## Point defects in crystals that contain carbon: change in volume per atom and distance to the site's neighbours

The table lists the change in volume per atom and distance to the site's neighbours of 18 point defects in crystals that contain carbon, calculated with SevenNet-0 in SevenNet.

| crystal | crystal structure | defect | change in volume (%) | mean distance to neighbours (Å) |
|---|---|---|---|---|
| NbC | rock salt | 25% Sn | 4.077 | 2.28 |
| Ti2NbAs2C | P3m1 | Bi-doped, cell of 24 atoms | 5.125 | 2.89 |
| Na2PdC2 | P-3m1 | P-doped, cell of 30 atoms | 3.865 | 1.59 |
| TiTa2CN2 | Pm | 16.7% B | 0.498 | 2.21 |
| HfSiC2 | R3m | Ga-doped, cell of 28 atoms | 1.178 | 2.11 |
| SiC | R3m | 3.57% Sn | 1.994 | 2.08 |
| Ta6NbC7 | R-3m | 14.3% Si | 6.831 | 2.74 |
| Nb2Cr2CN | P4mm | Zr-doped, cell of 24 atoms | 0.948 | 2.23 |
| Si3C | P3m1 | As-doped, cell of 36 atoms | 0.096 | 2.02 |
| Zr3CN2 | P-3m1 | Sn-doped, cell of 24 atoms | 0.773 | 2.46 |
| ZnHgC2O6 | R-3 | Ag-doped, cell of 40 atoms | -0.265 | 2.41 |
| Re2C | P6_3/mmc | 25% Ag | 7.595 | 2.53 |
| HfTi2CN2 | P3m1 | 25% Nb, +1% biaxial strain in the (0001) plane | 1.793 | 2.25 |
| B13C2 | R-3m | Ga-doped, cell of 60 atoms | 2.242 | 2.06 |
| YNi2B2C | I4/mmm | 25% Cu | 1.384 | 2.17 |
| ZrTi2CN2 | I4/mmm | V-doped, cell of 30 atoms | -0.373 | 2.20 |
| LaNbInC | P6_3mc | 12.5% Al | -0.940 | 3.39 |
| TaNb3CN3 | Pmm2 | 8.33% O | 0.132 | 2.30 |

The table shows no clear relation between distance to the site's neighbours and change in volume per atom. At 7.595 %, the change in volume per atom of Re2C with 25% Ag is the largest in the table. At -0.940 %, that of LaNbInC with 12.5% Al is the smallest.